A look at maximum zone-centre phonon frequency without LO shift and longitudinal speed of sound in crystals that contain selenium

None of the values below were measured. The maximum zone-centre phonon frequency without LO shift and longitudinal speed of sound of these 15 crystals that contain selenium were calculated with MACE-MPA-0 in MACE. Mean atomic mass comes straight from the formula rather than from the calculations.

\begin{tabular}{lrrrr}
\hline
crystal & structure & max. phonon at Γ, no LO shift (cm⁻¹) & longitudinal speed of sound (km/s) & mean atomic mass (u) \\
\hline
Be3HgSeS3 & P3m1 & 574.53 & 5.137 & 50 \\
GaTlSeO & Pmm2 & 490.36 & 2.935 & 92 \\
AlMo4Se8 & F-43m & 315.77 & 4.530 & 80 \\
Zn5SeS4 & R3m & 312.17 & 5.028 & 53 \\
Mg3Zn2CdSe6 & P3m1 & 308.88 & 4.186 & 66 \\
Zn3Cd3SeS5 & P3m1 & 308.60 & 4.216 & 64 \\
Zn2Cd2SeS3 & P3m1 & 305.60 & 4.221 & 66 \\
Zn4HgSe2S3 & R3m & 302.41 & 4.129 & 72 \\
Mg6ZnCdSe8 & C2/m & 284.12 & 4.848 & 60 \\
Cd6TeSe2S3 & P3m1 & 261.64 & 3.477 & 88 \\
Hg3SeS2 & Cm & 248.84 & 2.929 & 124 \\
ZnFe2Se4 & spinel & 245.03 & 4.042 & 70 \\
YTlSeS & R3m & 219.82 & 3.314 & 101 \\
GaTlTeSe & C2 & 206.55 & 1.988 & 120 \\
CdPbTeSe & R3m & 118.05 & 2.784 & 132 \\
\hline
\end{tabular}

By and large, the higher the maximum zone-centre phonon frequency without LO shift, the higher the longitudinal speed of sound. GaTlSeO and Mg6ZnCdSe8 go against this tendency. GaTlSeO has the higher maximum zone-centre phonon frequency without LO shift (490.36 cm⁻¹ against 284.12 cm⁻¹), yet its longitudinal speed of sound is lower than that of Mg6ZnCdSe8: 2.935 km/s compared with 4.848 km/s. On average, the maximum zone-centre phonon frequency without LO shift comes to 195.41 cm⁻¹ for the 3 crystals that contain tellurium, and to 326.34 cm⁻¹ for the rest. Looking at maximum zone-centre phonon frequency without LO shift alone, Be3HgSeS3 leads with 574.53 cm⁻¹, and CdPbTeSe trails with 118.05 cm⁻¹.